## Comparing crystals of space group R3m by elastic constant C12, elastic constant C11 and minimum optical phonon frequency

Each of the 10 crystals of space group R3m in this table comes with its elastic constant C12, elastic constant C11 and minimum optical phonon frequency, as calculated with PET-MAD-S 1.6 in UPET 0.3.1.

```
crystal      C12 (GPa)  C11 (GPa)  min. optical phonon at Γ (cm⁻¹)
ZrNbC            123.2        236                              150
ZrHfSiN           96.2        261                              120
TaMoC2           237.6        295                               98
Sr2ClF3           34.7         86                               67
Al3Ga4As4N3       59.3        145                               40
NaAsTeSe          34.9         62                               33
GaAgSn            52.8         54                               32
HgZnTe2           29.3         67                               32
AlGaIn2Sb4        29.4         79                               31
Zn5Cd2S7          52.1        104                               27
```

ZrNbC has the highest minimum optical phonon frequency in the table, at 150 cm⁻¹, and Zn5Cd2S7 the lowest, at 27 cm⁻¹. Here minimum optical phonon frequency and elastic constant C12 go hand in hand. Where the minimum optical phonon frequency is higher, the elastic constant C12 is usually higher too. Compare Sr2ClF3 with GaAgSn. Sr2ClF3 has a higher minimum optical phonon frequency, 67 cm⁻¹ against 32 cm⁻¹, and still its elastic constant C12, at 34.7 GPa, is lower than that of GaAgSn, at 52.8 GPa. The same thing happens with HgZnTe2 and Zn5Cd2S7. With 32 cm⁻¹, HgZnTe2 has the higher minimum optical phonon frequency of the two (Zn5Cd2S7 has 27 cm⁻¹), and still its elastic constant C12 is lower, at 29.3 GPa against 52.1 GPa for Zn5Cd2S7. Split the table in two. The 3 crystals that contain gallium average 34 cm⁻¹ in minimum optical phonon frequency, the others 75 cm⁻¹.